# Crystals of four elements: computed shear modulus and minimum optical phonon frequency

For 18 crystals of four elements, the shear modulus and minimum optical phonon frequency were obtained from MACE-MPA-0 calculations carried out in MACE 0.3.16, and the results are compiled below. The values of the mean atomic mass are derived from the composition alone and are not results of the calculations.

```
crystal,shear modulus (GPa),min. optical phonon at Γ (cm⁻¹),mean atomic mass (u)
MnCrB7C (Pm),190.7,178.26,19.46
HfTi2CN2 (I4mm),178.7,142.22,52.37
Ta2NbMoC4 (Cmm2),105.9,106.33,74.85
ScAlIn2N4 (C2/m),105.2,112.52,44.70
VAlNi2O6 (R3),82.5,176.44,29.13
KSn2BiO6 (P4/mmm),74.1,-144.47,58.15
TaNb3CO3 (R3m),74.0,58.18,64.96
SrCaHf2O6 (Pmm2),57.5,65.68,58.07
YAlSi2O7 (C2/m),48.0,53.31,25.82
ScNbPb2O6 (Amm2),44.3,42.48,64.83
Mg3AlGaO6 (R3m),42.2,77.88,24.15
Mg2Zn2HgO5 (R3m),33.2,23.63,46.00
LaGaInCo (Cmmm),32.1,49.78,95.60
GaInSbAs (Pmm2),21.9,54.96,95.31
AlCdS2Cl (P2/m),20.0,18.95,47.79
Cu2Ag10Sn3Sb (Pm),15.9,32.20,105.23
Sr2MgReS6 (Fm-3m),6.3,-99.87,57.81
ZrSnPb2Se6 (Cm),6.2,24.74,109.82
```

A higher shear modulus is generally accompanied by a higher minimum optical phonon frequency, although the trend is not strict. An exception is provided by KSn2BiO6 and GaInSbAs: KSn2BiO6 has the higher shear modulus (74.1 GPa against 21.9 GPa), yet its minimum optical phonon frequency is lower (-144.47 cm⁻¹ against 54.96 cm⁻¹). The 4 crystals that contain carbon show a mean shear modulus of 137.3 GPa, compared with 42.1 GPa for the remaining ones. In the table, imaginary phonon frequencies are reported as negative values. Their presence shows that the structure is not stable in the given form. It is not shown by such calculations that all of these crystals can be produced, and several are known only from theory.